## Crystals of space group C2/m: density, volume per atom and band gap from calculation

Using SIESTA, the density, volume per atom and band gap of the 9 crystals of space group C2/m collected in this table were computed with AM05. The column of mean atomic masses is derived from the formulas rather than computed.

```
crystal    density (g/cm³)  volume per atom (Å³)  band gap (eV)  mean atomic mass (u)
Na6CdSn2              3.11                28.942            0.0                  54.2
Sc2Si2O7              3.39                11.487            4.4                  23.5
Mn2P2O7               3.77                11.372            1.8                  25.8
Nb2O5                 4.51                13.982            2.0                  38.0
TiTlPSe5              4.89                28.810            0.8                  84.8
Y2AlSi2Sn             5.13                20.485            0.0                  63.3
LiAgF                 5.38                13.754            0.0                  44.6
TiTa2NbO8             7.66                11.399            0.0                  52.6
InCu2                 9.14                14.657            0.0                  80.6
```

There is a general tendency for the volume per atom to be larger where the mean atomic mass is higher. Compared with Nb2O5, TiTa2NbO8 has a higher mean atomic mass (52.6 u vs. 38.0 u) and still a smaller volume per atom (11.399 Å³ vs. 13.982 Å³), contrary to the trend. InCu2 and Na6CdSn2 provide a further exception: with 80.6 u, the mean atomic mass of InCu2 is higher than the 54.2 u of Na6CdSn2, while the volume per atom of InCu2, at 14.657 Å³, is smaller than that of Na6CdSn2 (28.942 Å³). The 4 crystals that contain oxygen have a mean volume per atom of 12.060 Å³, compared with 21.330 Å³ for the rest. With 28.942 Å³, Na6CdSn2 shows the largest volume per atom in the table, while the smallest volume per atom, 11.372 Å³, belongs to Mn2P2O7.

The band gaps reported here were obtained with AM05, which usually gives smaller values than are measured.